The values of formation energies shown here for 11 crystals of three elements were obtained from calculations with PBE, run in GPAW 26.7.0. The mean atomic mass is not a result of the calculations, but follows directly from the chemical formula.

```
crystal        structure  mean atomic mass (u)  formation energy (eV/atom)
MnAuSn      half-Heusler                   124                      -0.036
ScTl3C3         P6_3/mmc                    99                       1.018
LaGaSe3             Imma                    89                      -1.113
ZrSeS               Imma                    67                      -1.463
SrSnS3          P6_3/mmc                    61                      -0.897
Fe6Co5Ni            Cmmm                    57                      -0.041
Ag3BO3              R-3c                    55                      -0.893
HfNbAl6             C2/m                    54                      -0.403
Zn4P2S            P4/mmm                    51                      -0.009
Co3Ni2Si10          Immm                    38                      -0.447
CeB2C2            P4/mbm                    37                      -0.478
```

In this table, mean atomic mass and formation energy show no clear relation to each other. In formation energy, the table spans from ZrSeS, at -1.463 eV/atom, up to ScTl3C3, at 1.018 eV/atom.